For 10 crystals that contain tellurium, we worked out the maximum zone-centre phonon frequency without LO shift and mean nearest-neighbour distance. The method was PBE, and the program was GPAW 26.7.0. The table shows the values.

```
crystal	structure	max. phonon at Γ, no LO shift (cm⁻¹)	mean nearest-neighbour distance (Å)
TlSbTe2	R-3m	128.7	3.1868
Pb2TeS	R-3m	158.5	3.0868
NaBiTeSe	R3m	147.1	3.0507
Sn3TeSe2	Immm	119.9	3.0381
NaAuTe	P4/nmm	144.1	3.0238
Hg2TeSe	P-4m2	137.0	2.7714
HgTe	P3_221	164.1	2.7517
RuTe2	Pnnm	221.8	2.6421
FeTe	NiAs type	189.1	2.6118
ZnCdTeSe	Pmm2	172.7	2.6072
```

In the table, the mean nearest-neighbour distance ranges from 2.6072 Å for ZnCdTeSe to 3.1868 Å for TlSbTe2. So TlSbTe2 has the largest mean nearest-neighbour distance and ZnCdTeSe the smallest mean nearest-neighbour distance. Crystals with a larger mean nearest-neighbour distance mostly have a lower maximum zone-centre phonon frequency without LO shift. This is a trend, not a strict rule. Pb2TeS does not fit the trend when compared with Hg2TeSe. It has the larger mean nearest-neighbour distance of the two (3.0868 Å and 2.7714 Å). However, its maximum zone-centre phonon frequency without LO shift is higher (158.5 cm⁻¹ and 137.0 cm⁻¹). One more exception is RuTe2 compared with ZnCdTeSe. Its mean nearest-neighbour distance is larger, 2.6421 Å against 2.6072 Å. Its maximum zone-centre phonon frequency without LO shift is higher, 221.8 cm⁻¹ against 172.7 cm⁻¹.